Calculated Debye temperature and longitudinal speed of sound for crystals of two elements

We calculated the Debye temperature and longitudinal speed of sound of 6 crystals of two elements with PET-OMat-S, using UPET. The results are collected in the table.

| crystal | elastic Debye temperature (K) | longitudinal speed of sound (km/s) |
|---|---|---|
| VPt4 (I4/m) | 287.4 | 4.335 |
| MnPd3 (Cu3Au type) | 294.2 | 4.446 |
| HfS2 (Pca2_1) | 311.9 | 4.809 |
| Cu3Rh (Cmmm) | 345.1 | 4.993 |
| TiCu (CsCl type) | 331.2 | 5.206 |
| Ti5Co11 (P4mm) | 430.2 | 5.756 |

There was a general trend in the table for the longitudinal speed of sound to be higher when the Debye temperature was higher. The trend did not hold for Cu3Rh and TiCu: Cu3Rh had the higher Debye temperature (345.1 K, against 331.2 K for TiCu), but its longitudinal speed of sound, 4.993 km/s, was lower than that of TiCu, 5.206 km/s. Ti5Co11 came out with the highest Debye temperature, 430.2 K, while VPt4 had the lowest Debye temperature, 287.4 K.